### Survey of crystals that contain silicon with respect to formation energy and volume per atom

This section reports calculated formation energy and volume per atom for 12 crystals that contain silicon. All values were obtained with PBEsol as implemented in Quantum ESPRESSO.

| crystal | structure | formation energy (eV/atom) | volume per atom (Å³) |
|---|---|---|---|
| LaRu3Si2 | P6/mmm | -0.6450 | 16.319 |
| SiSn | CsCl type | 0.3881 | 20.537 |
| PdPtSi2 | Pmn2_1 | -0.6850 | 14.700 |
| BaSiN2 | Cmce | -1.3066 | 15.043 |
| Al2Si | CdI2 type | 0.1046 | 15.342 |
| Ir2Si | P6_3/mmc | -0.3523 | 13.482 |
| Si3SnC4 | P3m1 | 0.1122 | 11.655 |
| Ni2Si | antifluorite | -0.4147 | 12.088 |
| TiCo6Si2Ge4 | P-6m2 | -0.4499 | 12.093 |
| ZrTiSi4 | Amm2 | -0.7071 | 15.122 |
| Si2GeSn | R3m | 0.1154 | 24.000 |
| NiPtSi2 | P4mm | -0.5596 | 12.884 |

The volume per atom and the formation energy do not appear to be related in any systematic way here. Of the crystals in the table, SiSn has the highest formation energy at 0.3881 eV/atom, and BaSiN2 the lowest at -1.3066 eV/atom.